Results for films that contain carbon, ionisation energy, electron affinity and minimum direct gap

With HSEsol in VASP 6.6.1, the ionisation energy, electron affinity and minimum direct gap were calculated for 8 films that contain carbon. The results are listed in the table. Relaxation of the structures was done beforehand, with PBEsol.

```
crystal        crystal structure              film  ionisation energy (eV)  electron affinity (eV)  minimum direct gap (eV)
Si3GeC2(010)                  Cc            15.1 Å                     5.3                    4.95                    1.018
Al4C3(11-20)                R-3m             8.3 Å                     5.3                    3.61                    1.900
VInC2(11-20)                 R3m             6.8 Å                     4.4                    3.54                    1.075
Al2CS(11-20)                 R3m             6.9 Å                     5.4                    3.52                    1.932
Al2CO(11-20)               P-6m2             3.5 Å                     6.1                    3.02                    3.540
TiSiC2(11-20)               P3m1             9.7 Å                     4.7                    2.96                    1.746
SnC(10-10)                P6_3mc   6.2 Å, H-capped                     5.2                    2.08                    3.097
SiC(11-20)              wurtzite  10.8 Å, H-capped                     5.7                    2.05                    3.645
```

Crystals with a larger minimum direct gap mostly have a higher ionisation energy as well. This is a tendency, not a strict rule. TiSiC2(11-20) is an exception. Its minimum direct gap is larger than that of Si3GeC2(010) (1.746 eV against 1.018 eV). Yet its ionisation energy, 4.7 eV, is lower than that of Si3GeC2(010), 5.3 eV.

The ionisation energy ranges from 4.4 eV for VInC2(11-20) to 6.1 eV for Al2CO(11-20). Averaged over the 3 crystals that contain aluminium, the ionisation energy is 5.6 eV. Averaged over the others, it is 5.1 eV.